Each of the 10 crystals that contain molybdenum in this table comes with its volume per atom and effective hole mass, as calculated with rVV10 in the unnamed plane-wave code.

```json
[
  {"crystal": "WMo3S8", "structure": "Imm2", "volume per atom (Å³)": 18.6, "hole mass (mₑ)": 0.75},
  {"crystal": "Mo4Se7S", "structure": "Pm", "volume per atom (Å³)": 21.0, "hole mass (mₑ)": 0.96},
  {"crystal": "Mo2TeSeS2", "structure": "P3m1", "volume per atom (Å³)": 21.1, "hole mass (mₑ)": 0.95},
  {"crystal": "Mo4Te3S5", "structure": "Cm", "volume per atom (Å³)": 21.6, "hole mass (mₑ)": 1.14},
  {"crystal": "W3MoTeSe7", "structure": "Cm", "volume per atom (Å³)": 22.1, "hole mass (mₑ)": 0.99},
  {"crystal": "Mo2Te2SeS", "structure": "Cm", "volume per atom (Å³)": 23.2, "hole mass (mₑ)": 1.46},
  {"crystal": "WMoTe3S", "structure": "C2/m", "volume per atom (Å³)": 24.5, "hole mass (mₑ)": 1.55},
  {"crystal": "WMo3S12", "structure": "Pm", "volume per atom (Å³)": 24.9, "hole mass (mₑ)": 1.07},
  {"crystal": "Mo4Te7Se", "structure": "Pm", "volume per atom (Å³)": 26.0, "hole mass (mₑ)": 1.76},
  {"crystal": "W2MoTe6", "structure": "P3m1", "volume per atom (Å³)": 26.7, "hole mass (mₑ)": 1.39}
]
```

Crystals with a larger volume per atom tend to have a larger effective hole mass as well, though not in every case. The trend does not hold for WMo3S12 and Mo2Te2SeS. With 24.9 Å³ against 23.2 Å³, WMo3S12 is the one whose volume per atom is larger, but its effective hole mass is smaller (1.07 mₑ against 1.46 mₑ). Mo4Te7Se has the largest effective hole mass in the table, at 1.76 mₑ, and WMo3S8 the smallest, at 0.75 mₑ.